In the following table, 12 point defects in crystals that contain silicon are compared by their maximum atomic spin moment and gap between filled and empty levels. These values come from calculations with HSEsol in the unnamed plane-wave code. Before these calculations, the crystal structures were relaxed with PBEsol, which is another method.

```
crystal,crystal structure,defect,max. spin moment of an atom (μB),gap between filled and empty levels (eV)
LuScSi2O7,C2,"Lu interstitial, cell of 34 atoms",0.19,0.9
ThHfSi2O8,I-4m2,"F-doped, cell of 36 atoms",0.24,1.4
Ba3SiO5,I4/mcm,"Sb-doped, cell of 36 atoms",0.25,1.8
Si3CO8,C2,"In-doped, cell of 48 atoms",0.34,0.2
Li4Cd2SiGeO8,Pm,"Li vacancy (site 1 of 2), cell of 31 atoms",0.38,0.2
Mg4Si2GeSnN8,P1,"Mg vacancy (site 2 of 4), cell of 31 atoms",0.46,0.3
Mg2SiO4,P-3m1,"N-doped, cell of 42 atoms",0.53,2.7
SiO2,rutile,"12.5% N, +1% biaxial strain in the (001) plane",0.61,2.0
SiGe5N8,Cc,"Ge vacancy (site 3 of 5), cell of 27 atoms",0.67,1.1
SiGeSn2O8,P2/m,"Sn vacancy, cell of 47 atoms",0.70,0.3
K2SiF6,Fm-3m,"H interstitial, cell of 37 atoms",0.76,5.6
TiNi4SiO8,F-43m,"Bi-doped, cell of 28 atoms",1.70,0.4
```

A mean gap between filled and empty levels of 0.5 eV is found for the 4 crystals that contain germanium, while the other crystals have a mean of 1.9 eV. In this table, there is no clear relation between the gap between filled and empty levels and the maximum atomic spin moment.